### Calculated maximum zone-centre phonon frequency without LO shift and lattice parameter a of crystals of space group P3m1 that contain tellurium

The maximum zone-centre phonon frequency without LO shift and lattice parameter a of 12 crystals of space group P3m1 that contain tellurium were calculated with PBEsol in Quantum ESPRESSO, and the results are collected in the following table.

```json
[
  {"crystal": "Hg6Te3Se2S", "max. phonon at Γ, no LO shift (cm⁻¹)": 232.4, "a (Å)": 4.448},
  {"crystal": "Zn6Te3Se2S", "max. phonon at Γ, no LO shift (cm⁻¹)": 309.6, "a (Å)": 4.103},
  {"crystal": "Cd6Te3Se2S", "max. phonon at Γ, no LO shift (cm⁻¹)": 267.1, "a (Å)": 4.422},
  {"crystal": "HgZnTe2", "max. phonon at Γ, no LO shift (cm⁻¹)": 173.0, "a (Å)": 4.438},
  {"crystal": "ZnCdHgTe3", "max. phonon at Γ, no LO shift (cm⁻¹)": 179.1, "a (Å)": 4.497},
  {"crystal": "ZnCdSnTe3", "max. phonon at Γ, no LO shift (cm⁻¹)": 167.8, "a (Å)": 4.436},
  {"crystal": "Cd2TeSe", "max. phonon at Γ, no LO shift (cm⁻¹)": 175.0, "a (Å)": 4.450},
  {"crystal": "MgCd2TeS2", "max. phonon at Γ, no LO shift (cm⁻¹)": 294.4, "a (Å)": 4.239},
  {"crystal": "CdHgTeS", "max. phonon at Γ, no LO shift (cm⁻¹)": 255.7, "a (Å)": 4.374},
  {"crystal": "ZnBeHgTe3", "max. phonon at Γ, no LO shift (cm⁻¹)": 463.0, "a (Å)": 4.279},
  {"crystal": "CdPbTe2", "max. phonon at Γ, no LO shift (cm⁻¹)": 145.6, "a (Å)": 4.586},
  {"crystal": "Zn3CdTeS3", "max. phonon at Γ, no LO shift (cm⁻¹)": 333.6, "a (Å)": 3.989}
]
```

There is a general tendency for the lattice parameter a to be smaller in crystals whose maximum zone-centre phonon frequency without LO shift is higher, even if not every pair follows it. A case that runs against it is ZnCdHgTe3, whose maximum zone-centre phonon frequency without LO shift of 179.1 cm⁻¹ exceeds the 167.8 cm⁻¹ of ZnCdSnTe3, while its lattice parameter a of 4.497 Å is larger than the value for ZnCdSnTe3, 4.436 Å. Of all the crystals in the table, ZnBeHgTe3 has the highest maximum zone-centre phonon frequency without LO shift, 463.0 cm⁻¹, and CdPbTe2 the lowest, 145.6 cm⁻¹.